# Calculated electron affinity, band gap and ionisation energy of sheets that contain sulfur

This section reports electron affinity, band gap and ionisation energy of 10 sheets that contain sulfur, computed with PBE0@PBE in GPAW 26.7.0. The crystal structures had been relaxed with r2SCAN+D3(BJ) before these calculations.

```
crystal            form  electron affinity (eV)  band gap (eV)  ionisation energy (eV)
WSeS           2 layers                    2.77            2.4                   5.128
W3MoS8         2 layers                    3.35            2.5                   5.880
GaS            2 layers                    3.27            3.5                   6.775
HfS3       single layer                    4.08            2.7                   6.825
InS        single layer                    3.90            3.3                   7.226
HfS2           2 layers                    4.44            2.8                   7.257
Zr2PtSnS8  single layer                    4.81            2.5                   7.298
GeSn3S8        2 layers                    4.85            2.7                   7.550
ZrSn3S8        2 layers                    5.13            2.5                   7.595
Pd3P2S8    single layer                    4.04            3.7                   7.751
```

Of the crystals listed, Pd3P2S8 has the highest ionisation energy, at 7.751 eV, and WSeS the lowest, at 5.128 eV. The electron affinity and the ionisation energy broadly rise together: a larger electron affinity usually comes with a higher ionisation energy. The tendency does not hold for Zr2PtSnS8 compared with Pd3P2S8. With a larger electron affinity (4.81 eV, against 4.04 eV for Pd3P2S8), Zr2PtSnS8 has a lower ionisation energy, 7.298 eV against 7.751 eV. For the 3 crystals in the table that contain tin, the ionisation energy averages 7.481 eV. The remaining crystals average 6.692 eV.